We start with 11 crystals that contain phosphorus. Their elastic constant C33, elastic constant C13, elastic constant C11 and c-axis lattice thermal conductivity at 300 K were calculated with PET-OMat-S in UPET, and the table shows the results. Whether all of these crystals can be made is not something these calculations can answer. Some of them exist only on paper.

| crystal | structure | C33 (GPa) | C13 (GPa) | C11 (GPa) | c-axis lattice thermal conductivity at 300 K (W/(m K)) |
|---|---|---|---|---|---|
| B5SbAs3P | R3m | 304 | 39.9 | 275.72 | 73 |
| Ga3B2P5 | R3m | 235 | 49.5 | 179.47 | 20 |
| Al2InP2N | I-4m2 | 110 | 72.1 | 164.29 | 7 |
| Al4AsP3 | P3m1 | 161 | 35.9 | 141.89 | 27 |
| Al5SbAs3P | R3m | 134 | 33.7 | 117.55 | 13 |
| Ga5SbAs3P | R3m | 123 | 26.6 | 110.40 | 10 |
| Ga4SbAs2P | R3m | 116 | 27.6 | 106.54 | 11 |
| AlIn5As3P3 | P3m1 | 109 | 29.2 | 100.78 | 15 |
| CsMg4P3 | P4/mmm | 41 | 10.3 | 86.16 | 1 |
| In5SbAs3P | R3m | 90 | 25.9 | 80.82 | 6 |
| LiBePS4 | I-4 | 50 | 30.2 | 63.70 | 7 |

Of all the crystals in the table, B5SbAs3P has the highest c-axis lattice thermal conductivity at 300 K, at 73 W/(m K), and CsMg4P3 the lowest c-axis lattice thermal conductivity at 300 K, at 1 W/(m K). As a rule, though not without exceptions, the crystals whose elastic constant C33 is higher also have a higher c-axis lattice thermal conductivity at 300 K.

One exception is worth pointing out: Ga5SbAs3P has a higher elastic constant C33 than AlIn5As3P3 (123 GPa against 109 GPa), but its c-axis lattice thermal conductivity at 300 K is lower, 10 W/(m K) compared with 15 W/(m K). In the series B5SbAs3P 73 W/(m K), Al5SbAs3P 13 W/(m K), Ga5SbAs3P 10 W/(m K), In5SbAs3P 6 W/(m K), only one element changes, moving down its group of the periodic table, and the c-axis lattice thermal conductivity at 300 K decreases each time.